The table lists the maximum atomic spin moment and gap between filled and empty levels of 11 silicon vacancies, calculated with HSE06@PBE in GPAW. The atomic positions and cell shapes come from an earlier relaxation with PBE.

```json
[
  {"crystal": "SiO2", "crystal structure": "P6_322", "defect": "Si vacancy, cell of 35 atoms", "max. spin moment of an atom (μB)": 0.56, "gap between filled and empty levels (eV)": 0.90},
  {"crystal": "LuTaSi2O8", "crystal structure": "I-4", "defect": "Si vacancy (site 1 of 2), cell of 23 atoms", "max. spin moment of an atom (μB)": 0.44, "gap between filled and empty levels (eV)": 2.42},
  {"crystal": "Si3GeO8", "crystal structure": "C2", "defect": "Si vacancy (site 2 of 2), cell of 23 atoms", "max. spin moment of an atom (μB)": 0.58, "gap between filled and empty levels (eV)": 2.08},
  {"crystal": "Lu2TaNbSi4O16", "crystal structure": "P-4m2", "defect": "Si vacancy (site 1 of 3), cell of 23 atoms", "max. spin moment of an atom (μB)": 0.63, "gap between filled and empty levels (eV)": 2.56},
  {"crystal": "Mg2SiGeN4", "crystal structure": "Pc", "defect": "Si vacancy, cell of 31 atoms", "max. spin moment of an atom (μB)": 0.27, "gap between filled and empty levels (eV)": 1.72},
  {"crystal": "Si2GeN4", "crystal structure": "Pm", "defect": "Si vacancy (site 4 of 4), cell of 27 atoms", "max. spin moment of an atom (μB)": 0.17, "gap between filled and empty levels (eV)": 1.32},
  {"crystal": "Si2N2O", "crystal structure": "Cmc2_1", "defect": "Si vacancy, cell of 29 atoms", "max. spin moment of an atom (μB)": 0.37, "gap between filled and empty levels (eV)": 1.26},
  {"crystal": "Si3Ge3N8", "crystal structure": "Pm", "defect": "Si vacancy (site 2 of 3), cell of 41 atoms", "max. spin moment of an atom (μB)": 0.33, "gap between filled and empty levels (eV)": 1.11},
  {"crystal": "SiGeO4", "crystal structure": "P2_1", "defect": "Si vacancy, cell of 23 atoms", "max. spin moment of an atom (μB)": 0.57, "gap between filled and empty levels (eV)": 2.02},
  {"crystal": "SnSiO4", "crystal structure": "C222_1", "defect": "Si vacancy, cell of 23 atoms", "max. spin moment of an atom (μB)": 0.64, "gap between filled and empty levels (eV)": 2.90},
  {"crystal": "Zn2SiO4", "crystal structure": "I-42d", "defect": "Si vacancy, cell of 27 atoms", "max. spin moment of an atom (μB)": 0.48, "gap between filled and empty levels (eV)": 1.99}
]
```

A larger maximum atomic spin moment mostly goes with a larger gap between filled and empty levels in these crystals. Counter to this, the Si vacancy in SiO2 combines a larger maximum atomic spin moment than the Si vacancy in Mg2SiGeN4 (0.56 μB against 0.27 μB) with a smaller gap between filled and empty levels (0.90 eV against 1.72 eV).